# A table of density, band gap and mean nearest-neighbour distance for crystals with the half-Heusler structure

The table lists the density, band gap and mean nearest-neighbour distance of 10 crystals with the half-Heusler structure, calculated with PBEsol in the unnamed plane-wave code.

```
crystal,density (g/cm³),band gap (eV),mean nearest-neighbour distance (Å)
LaPtSb,9.8,0.26,2.93
YPtSb,9.7,0.35,2.83
ScPtSb,9.6,0.67,2.73
NiSnSb,8.1,0.00,2.71
ErNiSb,9.5,0.00,2.71
MgCuSn,5.9,0.00,2.67
WMoSi,9.8,0.00,2.56
AlGaPt,9.4,0.00,2.56
TiCoSb,7.7,1.11,2.52
TiCoAs,7.1,1.36,2.40
```

Comparing the mean nearest-neighbour distance with the band gap across the table reveals no clear pattern. For ScPtSb 0.67 eV, YPtSb 0.35 eV, LaPtSb 0.26 eV, one element goes down its group from crystal to crystal, and each step lowers the band gap.